**Young's modulus, bulk modulus and Drude plasma energy across crystals that contain zirconium**

I ran PBEsol calculations in the unnamed plane-wave code on 7 crystals that contain zirconium, and the table below collects their Young's modulus, bulk modulus and Drude plasma energy.

| crystal | Young's modulus (GPa) | bulk modulus (GPa) | Drude plasma energy (eV) |
|---|---|---|---|
| Zr3CN2 (Immm) | 421 | 258 | 6.9 |
| ZrHfAlN3 (I4mm) | 459 | 261 | 5.5 |
| ZrHfN2 (P-6m2) | 407 | 272 | 5.0 |
| ZrV2CN2 (Imm2) | 372 | 282 | 4.8 |
| ZrAg (P4/nmm) | 141 | 122 | 4.6 |
| ZrHfTa2Si2 (Fmm2) | 297 | 181 | 4.0 |
| Zr2PC (P-3m1) | 184 | 176 | 3.7 |

The Young's modulus and the Drude plasma energy tend to rise together in this table. Compare ZrHfAlN3 with Zr3CN2: ZrHfAlN3 has the higher Young's modulus (459 GPa versus 421 GPa), but a Drude plasma energy (5.5 eV) that is lower than that of Zr3CN2 (6.9 eV). Averaged over the 4 crystals that contain nitrogen, the Drude plasma energy is 5.5 eV, against 4.1 eV for the rest. The Drude plasma energy is highest for Zr3CN2 and lowest for Zr2PC, at 6.9 eV and 3.7 eV respectively.